## Crystals that contain yttrium: calculated transverse speed of sound, elastic constant C13 and mean nearest-neighbour distance

The table below gives the transverse speed of sound, elastic constant C13 and mean nearest-neighbour distance for 8 crystals that contain yttrium. All values were obtained from MACE-MPA-0 calculations carried out in MACE.

| crystal | transverse speed of sound (km/s) | C13 (GPa) | mean nearest-neighbour distance (Å) |
|---|---|---|---|
| BaYAu2O5 (P4/mmm) | 1.8 | 67 | 2.25 |
| Lu3YZr4Hf8 (P-6m2) | 2.0 | 42 | 3.17 |
| Y4P2S3 (P-6m2) | 2.6 | 37 | 2.74 |
| YAlAsN (P3m1) | 2.0 | 52 | 2.14 |
| YScAl2O6 (P4/mmm) | 4.9 | 117 | 1.98 |
| YSc2AlN4 (R-3m) | 5.1 | 86 | 2.24 |
| Y2AlInN4 (P-4m2) | 3.2 | 84 | 2.14 |
| Y2ScInO6 (R3) | 3.5 | 90 | 2.15 |

With a mean nearest-neighbour distance of 3.17 Å, Lu3YZr4Hf8 stands at the upper end of the range, while YScAl2O6, at 1.98 Å, marks the lower end. The elastic constant C13 and the mean nearest-neighbour distance are inversely correlated: where the elastic constant C13 is higher, the mean nearest-neighbour distance is usually smaller. This trend is not without exceptions. YSc2AlN4 has a higher elastic constant C13 than YAlAsN (86 GPa against 52 GPa), yet its mean nearest-neighbour distance is larger (2.24 Å against 2.14 Å).